This table covers formation energies for 15 crystals that contain hafnium. The numbers come from calculations. They were run in VASP with r2SCAN. The mean atomic mass is known from the formula alone. The calculations do not produce it.

```json
[
  {"crystal": "Zr3HfO8", "structure": "P1", "mean atomic mass (u)": 48.35, "formation energy (eV/atom)": -3.8341},
  {"crystal": "ZrHfO4", "structure": "Pmn2_1", "mean atomic mass (u)": 55.62, "formation energy (eV/atom)": -3.8151},
  {"crystal": "Ba3HfTi2O9", "structure": "P4mm", "mean atomic mass (u)": 55.35, "formation energy (eV/atom)": -3.5410},
  {"crystal": "HfTi3O8", "structure": "R-3m", "mean atomic mass (u)": 37.51, "formation energy (eV/atom)": -3.2703},
  {"crystal": "HfWO4", "structure": "P4/nmm", "mean atomic mass (u)": 71.05, "formation energy (eV/atom)": -2.6665},
  {"crystal": "Zr2HfTiS6O2", "structure": "C2", "mean atomic mass (u)": 52.76, "formation energy (eV/atom)": -1.9125},
  {"crystal": "ZrHf5CN5", "structure": "Cm", "mean atomic mass (u)": 88.81, "formation energy (eV/atom)": -1.8917},
  {"crystal": "Zr4HfS10", "structure": "Immm", "mean atomic mass (u)": 57.60, "formation energy (eV/atom)": -1.4990},
  {"crystal": "Zr3HfSe8", "structure": "Pmmm", "mean atomic mass (u)": 90.33, "formation energy (eV/atom)": -1.1918},
  {"crystal": "HfNb7C2N6", "structure": "Pmm2", "mean atomic mass (u)": 58.56, "formation energy (eV/atom)": -1.1440},
  {"crystal": "Hf5Al2C3", "structure": "R-3m", "mean atomic mass (u)": 98.24, "formation energy (eV/atom)": -0.9052},
  {"crystal": "HfAu3", "structure": "R-3m", "mean atomic mass (u)": 192.35, "formation energy (eV/atom)": -0.3673},
  {"crystal": "Hf3WSi8", "structure": "Amm2", "mean atomic mass (u)": 78.67, "formation energy (eV/atom)": -0.3552},
  {"crystal": "HfTiMo2Si4", "structure": "Pmm2", "mean atomic mass (u)": 66.32, "formation energy (eV/atom)": -0.3026},
  {"crystal": "Hf6GeSnC6", "structure": "R3m", "mean atomic mass (u)": 95.31, "formation energy (eV/atom)": -0.2482}
]
```

The formation energy tends to follow the mean atomic mass. Crystals whose mean atomic mass is higher mostly have a formation energy that is higher. An exception is Zr3HfSe8 compared with HfTiMo2Si4. Its mean atomic mass is higher: 90.33 u versus 66.32 u. Its formation energy is lower: -1.1918 eV/atom versus -0.3026 eV/atom.